Point defects in crystals that contain aluminium: calculated distance to the site's neighbours, change in volume per atom and maximum gap near the Fermi level

Listed below are the distance to the site's neighbours, change in volume per atom and maximum gap near the Fermi level of 9 point defects in crystals that contain aluminium. All values were calculated at the r2SCAN+D3(BJ)-ATM level, with the unnamed plane-wave code used throughout.

| crystal | crystal structure | defect | mean distance to neighbours (Å) | change in volume (%) | max. gap near the Fermi level (eV) |
|---|---|---|---|---|---|
| AlAs | zinc blende | Re-doped, cell of 54 atoms | 2.41 | 0.0 | 0.64 |
| LiZrAlPd | F-43m | Na-doped, cell of 32 atoms | 2.80 | 1.2 | 0.89 |
| AlAgO2 | Pna2_1 | S-doped, cell of 32 atoms | 2.24 | 3.6 | 0.95 |
| AlCuSe2 | I-42d | Zn-doped, cell of 40 atoms | 2.47 | 1.2 | 1.43 |
| Al2GaAs2P | Cm | 25% Te | 2.69 | 2.9 | 1.59 |
| Al2InAsP2 | P3m1 | Se-doped, cell of 54 atoms | 2.60 | 0.0 | 1.67 |
| AlN | wurtzite | Ge-doped, +2.4% biaxial strain in the (0001) plane, cell of 48 atoms | 2.28 | 1.8 | 1.96 |
| NbAlO4 | C2/m | Se-doped, cell of 48 atoms | 2.28 | 3.0 | 2.78 |
| YAlO3 | Pnma | Sn-doped, cell of 40 atoms | 2.14 | 5.0 | 4.37 |

A mean change in volume per atom of 3.9 % is obtained for the 3 crystals that contain oxygen, compared with 1.2 % for the rest. The distance to the site's neighbours and the change in volume per atom are found to change in opposite directions in most cases. Al2GaAs2P with 25% Te goes against this: its distance to the site's neighbours is larger than that of Re-doped AlAs (2.69 Å against 2.41 Å), yet its change in volume per atom is larger (2.9 % against 0.0 %).